## Computed maximum gap near the Fermi level and maximum shift of a host atom for point defects in crystals that contain indium

All values in the table were calculated with PBEsol in the unnamed code and give the maximum gap near the Fermi level and maximum shift of a host atom of 13 point defects in crystals that contain indium.

\begin{tabular}{lrrrr}
\hline
crystal & crystal structure & defect & max. gap near the Fermi level (eV) & max. shift of a host atom (Å) \\
\hline
Sc2GaInO6 & R3 & Cu interstitial, cell of 41 atoms & 2.20 & 0.32 \\
Al3InP4 & I-42m & In-on-Al antisite (site 2 of 2), cell of 32 atoms & 1.50 & 0.14 \\
ScInN2 & R-3m & N vacancy, cell of 27 atoms & 1.48 & 0.12 \\
AlIn3S6 & R3 & H interstitial, cell of 31 atoms & 0.96 & 0.25 \\
Ga2InP3 & P6\_3mc & In-on-Ga antisite (site 2 of 2), cell of 36 atoms & 0.86 & 0.14 \\
Sc4InN5 & R-3m & F interstitial, cell of 31 atoms & 0.76 & 0.32 \\
GaInCu2O4 & Pmma & Cu vacancy (site 2 of 2), cell of 31 atoms & 0.73 & 0.08 \\
In2CdO4 & spinel & Zn interstitial, cell of 29 atoms & 0.56 & 1.51 \\
LuInAsCl & – & As-on-In antisite, sheet, cell of 36 atoms & 0.47 & 0.28 \\
Al2InAsP2 & P3m1 & In-on-As antisite, cell of 54 atoms & 0.39 & 0.16 \\
In6SbP5 & Cm & P-on-In antisite (site 5 of 6), cell of 36 atoms & 0.36 & 0.24 \\
In6As5P & Cm & As vacancy (site 2 of 5), cell of 35 atoms & 0.31 & 0.70 \\
GaInAsP & Pmm2 & As-on-P antisite, cell of 32 atoms & 0.25 & 0.07 \\
\hline
\end{tabular}

- The Cu interstitial in Sc2GaInO6 has the largest maximum gap near the Fermi level in the table (2.20 eV), and the As-on-P antisite in GaInAsP has the smallest maximum gap near the Fermi level (0.25 eV).
- No clear relation between maximum shift of a host atom and maximum gap near the Fermi level appears in these data.
- For the 3 crystals that contain scandium, the mean maximum gap near the Fermi level is 1.48 eV, compared with 0.64 eV for the rest.